For 15 crystals of space group I-4 that contain oxygen, the birefringence, bulk modulus and electronic permittivity given here were obtained from PBEsol calculations carried out with VASP. The calculations do not establish that each of these crystals can be made, and some of them have so far existed only on paper.

| crystal | birefringence, extraordinary less ordinary index | bulk modulus (GPa) | electronic relative permittivity |
|---|---|---|---|
| BaSrHfTiO6 | 0.0065 | 172.8 | 5.391 |
| LuYV2O8 | -0.1114 | 157.7 | 5.227 |
| ZrHfGe2O8 | -0.0629 | 229.6 | 4.823 |
| ZrHfSiGeO8 | -0.0396 | 239.7 | 4.633 |
| SrMo2PbO8 | -0.0480 | 73.3 | 4.589 |
| SrW2PbO8 | -0.0312 | 73.2 | 4.368 |
| BaSrMo2O8 | 0.0005 | 67.2 | 3.715 |
| Sr2WMoO8 | 0.0130 | 71.9 | 3.696 |
| Mg4ZrGeO8 | -0.0143 | 95.9 | 3.175 |
| K2BaGeO4 | 0.0047 | 40.0 | 2.953 |
| RbK2TaO8 | 0.0072 | 33.6 | 2.766 |
| GaPO4 | 0.0127 | 23.6 | 2.461 |
| CdSO4 | 0.0103 | 12.1 | 2.399 |
| AlPO4 | 0.0034 | 18.7 | 2.153 |
| MgSO4 | 0.0032 | 11.0 | 1.971 |

At one end of the range stands ZrHfSiGeO8, whose bulk modulus of 239.7 GPa is the highest in the table, and at the other end MgSO4, with 11.0 GPa. There is a general tendency for the bulk modulus to be higher in crystals whose electronic permittivity is higher. This is not without exceptions. BaSrHfTiO6, whose electronic permittivity of 5.391 is higher than that of ZrHfSiGeO8 (4.633), has a bulk modulus of 172.8 GPa, which is lower than the 239.7 GPa of ZrHfSiGeO8. Similar electronic permittivities, 4.633 for ZrHfSiGeO8 and 4.589 for SrMo2PbO8, go here with distinctly different bulk moduli, 239.7 GPa and 73.3 GPa. For the 3 crystals that contain hafnium, the mean bulk modulus comes to 214.0 GPa, and for the others to 56.5 GPa.